Point defects in crystals that contain aluminium and their calculated maximum gap near the Fermi level and maximum atomic spin moment

This table contains the maximum gap near the Fermi level and maximum atomic spin moment of 13 point defects in crystals that contain aluminium. All values were obtained from calculations with r2SCAN+D4 in VASP 6.6.1. The calculations were performed on crystal structures that had first been relaxed with r2SCAN.

<table>
<tr><th>crystal</th><th>crystal structure</th><th>defect</th><th>max. gap near the Fermi level (eV)</th><th>max. spin moment of an atom (μB)</th></tr>
<tr><td>Al2SiO5</td><td>P-1</td><td>Al vacancy (site 4 of 4), cell of 31 atoms</td><td>5.538</td><td>0.60</td></tr>
<tr><td>LuAl3O6</td><td>R3</td><td>Lu vacancy, cell of 39 atoms</td><td>5.075</td><td>0.57</td></tr>
<tr><td>AlGaO3</td><td>R32</td><td>Al vacancy, cell of 39 atoms</td><td>4.154</td><td>0.53</td></tr>
<tr><td>Sr3AlO4F</td><td>I4/mcm</td><td>Cd-doped, cell of 36 atoms</td><td>3.865</td><td>0.20</td></tr>
<tr><td>Mg2Al3GaO8</td><td>Cm</td><td>Mg vacancy (site 2 of 2), cell of 27 atoms</td><td>3.291</td><td>0.52</td></tr>
<tr><td>AlGaAg2S4</td><td>I-4</td><td>Ga vacancy, cell of 31 atoms</td><td>1.843</td><td>0.24</td></tr>
<tr><td>Al2GaInS6</td><td>R3</td><td>Hg-doped, cell of 30 atoms</td><td>1.563</td><td>0.09</td></tr>
<tr><td>Al3B5N8</td><td>Cm</td><td>B vacancy (site 4 of 5), cell of 31 atoms</td><td>1.376</td><td>0.52</td></tr>
<tr><td>Al2InN3</td><td>P3m1</td><td>Cd-doped, cell of 36 atoms</td><td>0.913</td><td>0.40</td></tr>
<tr><td>Al3Ga2In3N8</td><td>Pm</td><td>6.25% C</td><td>0.723</td><td>0.33</td></tr>
<tr><td>Al2GaIn3N6</td><td>Cm</td><td>N interstitial, cell of 25 atoms</td><td>0.710</td><td>0.40</td></tr>
<tr><td>Al2SbAs</td><td>P3m1</td><td>As-on-Al antisite (site 6 of 6), cell of 48 atoms</td><td>0.228</td><td>0.00</td></tr>
<tr><td>Al3SbAs2</td><td>I-4m2</td><td>As vacancy, cell of 29 atoms</td><td>0.226</td><td>0.04</td></tr>
</table>

As a general tendency, rather than a rule, the crystals with a larger maximum atomic spin moment are also those with a larger maximum gap near the Fermi level. The B vacancy in Al3B5N8 departs from this tendency: its maximum atomic spin moment is larger than that of Cd-doped Sr3AlO4F (0.52 μB against 0.20 μB), yet its maximum gap near the Fermi level is smaller (1.376 eV against 3.865 eV). With values of 0.53 μB and 0.52 μB, the Al vacancy in AlGaO3 and the B vacancy in Al3B5N8 are nearly alike in maximum atomic spin moment, whereas their maximum gap near the Fermi level of 4.154 eV and 1.376 eV sets them clearly apart. Among these crystals, the maximum atomic spin moment is largest for the Al vacancy in Al2SiO5 (0.60 μB) and smallest for the As-on-Al antisite in Al2SbAs (0.00 μB).